Below are 9 crystals that contain indium. Their mean nearest-neighbour distance and formation energy were computed at the PBE+D4 level with CP2K.

<table>
<tr><th>crystal</th><th>mean nearest-neighbour distance (Å)</th><th>formation energy (eV/atom)</th></tr>
<tr><td>Ga5In2Sb5P2 (Cm)</td><td>2.545</td><td>−0.1095</td></tr>
<tr><td>Na5In3O4 (I4/mmm)</td><td>2.290</td><td>−0.9080</td></tr>
<tr><td>Ga5In2Sb5N2 (Cm)</td><td>2.432</td><td>−0.0173</td></tr>
<tr><td>CaIn2AsP (P6_3mc)</td><td>2.725</td><td>−0.5680</td></tr>
<tr><td>In2Te3 (R-3m)</td><td>2.957</td><td>−0.2820</td></tr>
<tr><td>AlGaInAs3 (P3m1)</td><td>2.484</td><td>−0.2757</td></tr>
<tr><td>Al3Ga2InP6 (Cm)</td><td>2.369</td><td>−0.4612</td></tr>
<tr><td>In4As2PN (I-4)</td><td>2.368</td><td>−0.0927</td></tr>
<tr><td>Ga5In2Sb5As2 (Cm)</td><td>2.596</td><td>−0.1086</td></tr>
</table>

Sorting by the formation energy does not put the mean nearest-neighbour distance in any clear order. The two quantities appear unrelated here. A group series is Ga5In2Sb5N2 −0.0173 eV/atom, Ga5In2Sb5P2 −0.1095 eV/atom, Ga5In2Sb5As2 −0.1086 eV/atom. Here one element moves down its group. The formation energy, however, follows no steady trend.